### Calculated density of states near the Fermi level and maximum atomic spin moment of crystals of space group P3m1

Calculations with LDA in GPAW gave the density of states near the Fermi level and maximum atomic spin moment of 10 crystals of space group P3m1, which are collected in the table below. The structures used here had previously been relaxed with PBE. Unlike the other columns, the mean atomic mass was taken from the formula rather than calculated.

| crystal | DOS within 0.2 eV of the Fermi level (states/eV per atom) | mean atomic mass (u) | max. spin moment of an atom (μB) |
|---|---|---|---|
| MnCoPd | 1.654 | 73.4 | 3.130 |
| MnCoPt | 1.516 | 103.0 | 2.921 |
| Co2NiIr | 1.381 | 92.2 | 1.728 |
| CoRh | 1.352 | 80.9 | 1.660 |
| Co3Rh2Ru | 1.177 | 80.6 | 1.686 |
| Co3Ir2Ru | 1.103 | 110.4 | 1.688 |
| FeCo2Ni | 0.974 | 58.1 | 2.306 |
| AlCoAg | 0.831 | 64.6 | 0.984 |
| NbCrN2 | 0.609 | 43.2 | 1.365 |
| TiMoN2 | 0.564 | 43.0 | 0.000 |

- No crystal in the table exceeded MnCoPd in maximum atomic spin moment (3.130 μB), and none fell below TiMoN2 (0.000 μB).
- Crystals with a higher density of states near the Fermi level tended to have a larger maximum atomic spin moment as well.
- This tendency did not hold for CoRh and FeCo2Ni. Although CoRh had the higher density of states near the Fermi level (1.352 states/eV per atom against 0.974 states/eV per atom), its maximum atomic spin moment of 1.660 μB was smaller than the 2.306 μB of FeCo2Ni.